Density of states near the Fermi level and work function of films with (101) faces

The table lists density of states near the Fermi level and work function for 9 films with (101) faces. All values were calculated with PBE in VASP 6.6.1. Prior to these calculations, all structures had been relaxed with PBEsol.

```
crystal       crystal structure                    film  DOS within 0.2 eV of the Fermi level (states/eV per atom)  work function (eV)
Al2Cu(101)               I4/mcm                   5.6 Å                                                      0.318               4.407
SrCo2P2(101)             I4/mmm                  10.6 Å                                                      0.636               4.391
Ni2B(101)                I4/mcm                   6.4 Å                                                      0.651               4.873
BaMn2P2(101)                  –  11 Å, P at the surface                                                      0.677               3.869
CoSn2(101)               I4/mcm                  10.2 Å                                                      0.741               4.289
Zr2Si(101)               I4/mcm                   4.1 Å                                                      1.056               3.443
TiGa(101)                P4/mmm                   9.1 Å                                                      1.064               4.307
Zr2Ni(101)               I4/mcm                  10.0 Å                                                      1.140               3.536
PdPt(101)                P4/mmm                   6.7 Å                                                      2.117               5.476
```

Of all entries, PdPt(101) has the highest density of states near the Fermi level (2.117 states/eV per atom) and Al2Cu(101) the lowest (0.318 states/eV per atom). The work function and the density of states near the Fermi level appear unrelated here.